Crystals of space group P4/mmm: calculated Young's modulus, elastic constant C12 and elastic constant C11

The table contains 12 crystals of space group P4/mmm. For each crystal it shows the Young's modulus, elastic constant C12 and elastic constant C11, calculated with MACE-MPA-0 in MACE.

| crystal | Young's modulus (GPa) | C12 (GPa) | C11 (GPa) |
|---|---|---|---|
| PdIr | 289.38 | 154.8 | 444.1 |
| CoRuSi2 | 238.01 | 190.6 | 392.5 |
| Al2RhRu | 329.87 | 124.6 | 380.4 |
| Nb3W | 82.24 | 147.5 | 347.2 |
| Co3Cu | 222.04 | 77.3 | 308.9 |
| KLaZr2O6 | 204.98 | 82.7 | 291.8 |
| La2MnAlO6 | 228.95 | 121.6 | 289.6 |
| CdCoO2 | 185.86 | 98.4 | 267.8 |
| Fe2CoRu | 224.49 | 162.8 | 255.6 |
| Ba3TiSn2O9 | 217.31 | 82.7 | 251.4 |
| Y2PBr3 | 65.32 | 26.8 | 117.6 |
| GaCuTeSe | 69.38 | 57.3 | 97.8 |

The highest Young's modulus in the table belongs to Al2RhRu (329.87 GPa), and the lowest to Y2PBr3 (65.32 GPa). As a rule of thumb for this table, the higher the Young's modulus, the higher the elastic constant C11. Not every pair of crystals follows it.

Compare Fe2CoRu and Nb3W. Fe2CoRu has the higher Young's modulus, 224.49 GPa against 82.24 GPa. Its elastic constant C11, however, is lower: 255.6 GPa against 347.2 GPa. If we take the 3 crystals that contain ruthenium, their average Young's modulus is 264.12 GPa. The remaining crystals average 173.94 GPa.